VASP was used to calculate the substitution energy and maximum gap near the Fermi level of 7 point defects in crystals that contain sulfur with r2SCAN+rVV10, and the results were entered in the table.

```
crystal	crystal structure	defect	substitution energy (eV)	max. gap near the Fermi level (eV)
HfS2	CdI2 type	Mn-doped, cell of 27 atoms	3.66	0.73
Ga2SeS	P-6m2	Bi-doped, cell of 32 atoms	2.88	1.38
Sb2S3	Pnma	W-doped, cell of 40 atoms	1.11	0.48
WMo3Te5S3	Cm	Cl-doped, cell of 24 atoms	1.03	0.34
SnS2	P6_3mc	Rh-doped, cell of 24 atoms	0.54	1.08
Sn2SeS	Pmn2_1	Br-doped, cell of 32 atoms	0.43	0.65
PdGeS3	C2/m	Si-doped, cell of 30 atoms	-0.98	1.33
```

In these data, the maximum gap near the Fermi level did not follow the substitution energy in any recognisable way. No crystal in the table exceeded Mn-doped HfS2 in substitution energy, which came to 3.66 eV, and none fell below Si-doped PdGeS3, at −0.98 eV.

Each defect was neutral, and its energy was referred to atoms exchanged with the pure elements.